The table lists the defect formation energy and density of states near the Fermi level of 11 point defects in crystals that contain indium, calculated with PBEsol in VASP.

```
crystal    crystal structure                                                                                                defect  defect formation energy (eV)  DOS within 0.4 eV of the Fermi level (states/eV per atom)
In2TeSe                 R-3m                                                                   Se-on-Te antisite, cell of 28 atoms                          -0.3                                                      0.472
ZrTiInC                P-6m2                                                                      N interstitial, cell of 33 atoms                          -0.2                                                      0.387
InBiSbAs                 R3m                                                                   Bi-on-As antisite, cell of 28 atoms                           0.0                                                      0.539
In5Sn                    R32  Sn-on-In antisite (next to 10 In and 2 Sn), +2% biaxial strain in the (0001) plane, cell of 24 atoms                           0.0                                                      0.476
In2SbP                   R3m                                                                    Sb-on-P antisite, cell of 28 atoms                           0.1                                                      0.052
Al3In                 I4/mmm                                                                          In vacancy, cell of 35 atoms                           0.4                                                      0.449
AlIn2P3                P-3m1                                                   P vacancy (next to 3 Al and 3 In), cell of 23 atoms                           0.5                                                      0.307
In4AuPt                 R-3m                                                                   Au-on-Pt antisite, cell of 24 atoms                           0.7                                                      0.349
GaIn5As6                Amm2                                            In vacancy (next to 6 As, 1 Ga and 1 In), cell of 23 atoms                           0.9                                                      0.349
Ga3In2Sb5                R3m                                                            Sb vacancy (site 1 of 5), cell of 29 atoms                           1.8                                                      0.200
Al3InC3                P-6m2                                                            Al vacancy (4-fold site), cell of 27 atoms                           2.3                                                      0.228
```

In terms of defect formation energy, the Al vacancy in Al3InC3 (2.3 eV) and the Se-on-Te antisite in In2TeSe (-0.3 eV) mark the two ends of the range. The table shows density of states near the Fermi level and defect formation energy moving in opposite directions: where the density of states near the Fermi level is higher, the defect formation energy is mostly lower. The In vacancy in GaIn5As6 and the Sb-on-P antisite in In2SbP run against this tendency. The density of states near the Fermi level of the In vacancy in GaIn5As6 is higher (0.349 states/eV per atom against 0.052 states/eV per atom), yet its defect formation energy is higher (0.9 eV against 0.1 eV). The comparison of the Bi-on-As antisite in InBiSbAs with the Se-on-Te antisite in In2TeSe yields a further exception. Of the two, the Bi-on-As antisite in InBiSbAs has the higher density of states near the Fermi level, 0.539 states/eV per atom as opposed to 0.472 states/eV per atom. Its defect formation energy, however, is higher: 0.0 eV for the Bi-on-As antisite in InBiSbAs against -0.3 eV for the Se-on-Te antisite in In2TeSe. The defect energies refer to neutral defects and to atoms exchanged with the pure elements.